The table below gives calculated values of the maximum atomic spin moment and maximum gap near the Fermi level for 6 point defects in crystals that contain sulfur. All calculations used PBE+D3 as implemented in GPAW 26.7.0. All calculations were performed on structures relaxed beforehand with PBE.

```
crystal    crystal structure                                                               defect  max. spin moment of an atom (μB)  max. gap near the Fermi level (eV)
Al2S3                     Cc                                            I-doped, cell of 30 atoms                             0.179                                1.89
MgCd2Te2S              I-4m2                                  Te-on-Cd antisite, cell of 30 atoms                             0.476                                0.23
K6BiSbS8                  Cm                                                             16.7% Sr                             0.131                                1.13
SiS2                       –                                    Ga-doped, sheet, cell of 24 atoms                             0.129                                3.31
CsLiSO4                 P6_3                                           Ba-doped, cell of 28 atoms                             0.071                                3.74
CdZnS2                 P-4m2  Bi-doped, −1.5% biaxial strain in the (001) plane, cell of 32 atoms                             0.165                                1.39
```

Ba-doped CsLiSO4 shows the largest maximum gap near the Fermi level in the set, 3.74 eV, and the Te-on-Cd antisite in MgCd2Te2S the smallest, 0.23 eV. There is a clear tendency for the maximum gap near the Fermi level to be smaller in crystals whose maximum atomic spin moment is larger. One departure from this trend involves I-doped Al2S3 and K6BiSbS8 with 16.7% Sr: although the maximum atomic spin moment of I-doped Al2S3 is larger (0.179 μB versus 0.131 μB), its maximum gap near the Fermi level, 1.89 eV, is larger than that of K6BiSbS8 with 16.7% Sr, 1.13 eV. For K6BiSbS8 with 16.7% Sr and Ga-doped SiS2, the maximum atomic spin moment is nearly identical (0.131 μB, 0.129 μB), while the maximum gap near the Fermi level differs clearly (1.13 eV, 3.31 eV).